The table lists the Debye temperature, Young's modulus and longitudinal speed of sound of 15 crystals that contain gold, calculated with EAM in LAMMPS.

```
crystal,structure,elastic Debye temperature (K),Young's modulus (GPa),longitudinal speed of sound (km/s)
ZrAu7Pt,Imm2,140,57.4,3.16
Au8Pt,I4/mmm,158,78.9,3.23
CuAu,P4/mmm,206,92.2,3.35
Ag2Au2Pt,P2/c,197,99.9,3.48
Ag3Au,Cu3Au type,214,93.4,3.51
Au3Pd,Cu3Au type,183,94.5,3.52
NiAu3,Cu3Au type,202,107.8,3.53
AgAuPt,C2/c,204,113.1,3.64
AgAuPt2,P2/m,214,130.6,3.83
AgAuPd2,C2/m,227,108.2,3.97
Cu4AuPd3,Pmm2,248,100.6,4.07
Ni3Au,Cu3Au type,288,133.8,4.12
Co3Au,Cu3Au type,299,144.7,4.46
FeCo2Ni4Au,Pmm2,337,150.6,4.67
Fe3Ni8Au,Pmmm,354,152.8,4.76
```

Fe3Ni8Au has the highest Young's modulus in the table, at 152.8 GPa, and ZrAu7Pt the lowest, at 57.4 GPa. The longitudinal speed of sound and the Young's modulus mostly increase together across the table. Compare Cu4AuPd3 and AgAuPt. The longitudinal speed of sound of Cu4AuPd3 is higher, 4.07 km/s against 3.64 km/s, yet its Young's modulus of 100.6 GPa is lower than the 113.1 GPa of AgAuPt. Crystals that contain nickel, 4 in all, average 136.2 GPa in Young's modulus, against 101.2 GPa for the remainder.